For 6 films that contain arsenic, the ionisation energy, electron affinity and band gap were computed with LDA, using Quantum ESPRESSO 7.5. The results are given in the table. Before these calculations, the structures were relaxed with a different method, r2SCAN.

| crystal | crystal structure | film | ionisation energy (eV) | electron affinity (eV) | band gap (eV) |
|---|---|---|---|---|---|
| Al3As2P(010) | Imm2 | 6.0 Å | 5.73 | 5.24 | 0.485 |
| Al2GaAs3(010) | Imm2 | 18.3 Å | 5.32 | 4.41 | 0.908 |
| Al3Ga2As5(11-20) | R3m | 8.0 Å | 5.40 | 4.35 | 1.051 |
| In2SbAs(110) | I-42d | 8.9 Å | 4.92 | 4.25 | 0.671 |
| Al3AsPN(11-20) | P3m1 | 3.7 Å | 5.72 | 4.12 | 1.603 |
| AlInAsP(11-20) | P3m1 | 8.2 Å | 5.64 | 4.06 | 1.588 |

Crystals with a larger electron affinity mostly have a smaller band gap, though this is a tendency and not a strict rule. Al2GaAs3(010) and In2SbAs(110) go against this trend. Al2GaAs3(010) has the larger electron affinity of the two (4.41 eV against 4.25 eV), yet its band gap (0.908 eV) is larger than that of In2SbAs(110) (0.671 eV). Looking at the band gap column, the largest value is 1.603 eV for Al3AsPN(11-20) and the smallest is 0.485 eV for Al3As2P(010).